We look at 7 crystals with the Heusler structure. The table gives their density of states near the Fermi level, density and lattice parameter a. The values were calculated in VASP 6.6.1 with PBE.

| crystal | DOS within 0.2 eV of the Fermi level (states/eV per atom) | density (g/cm³) | a (Å) |
|---|---|---|---|
| LiAl2Pd | 0.226 | 4.9 | 6.104 |
| Cd2AgAu | 0.257 | 11.3 | 6.772 |
| Zn2AuPd | 0.320 | 11.8 | 6.253 |
| Li2LaAl | 0.325 | 3.5 | 6.983 |
| LiMg2Pd | 0.405 | 3.9 | 6.487 |
| Ni2RuSn | 1.309 | 10.1 | 6.057 |
| Cd2RhW | 2.010 | 12.2 | 6.531 |

In this table, knowing the lattice parameter a does not tell us much about the density. Take the 3 crystals that contain palladium. Their lattice parameter a is 6.281 Å on average. The remaining crystals average 6.586 Å.